Below are 11 crystals of space group R3m with their mean nearest-neighbour distance, elastic constant C33 and band gap, each calculated with LDA using VASP 6.6.1.

```
crystal,mean nearest-neighbour distance (Å),C33 (GPa),band gap (eV)
ZnGeN2,1.86,345,0.0
ScZnAlO4,1.91,327,3.3
Al2PN,2.02,282,0.0
ZnCdSeS,2.38,119,1.1
Al5SbAs3P,2.44,143,0.3
AlGaSbAs,2.49,128,0.4
Al2SbAs,2.50,125,0.4
CdHgSeS,2.55,95,0.0
ZrHfNi2Sn2,2.59,252,0.5
CdPbTeSe,2.92,82,0.0
RbKIBr,3.31,22,3.7
```

In general, crystals with a higher elastic constant C33 have a smaller mean nearest-neighbour distance, although the relation is only approximate. The trend does not hold for ZrHfNi2Sn2 and ZnCdSeS. With 252 GPa against 119 GPa, ZrHfNi2Sn2 has the higher elastic constant C33, and still its mean nearest-neighbour distance, at 2.59 Å, is larger than that of ZnCdSeS, at 2.38 Å.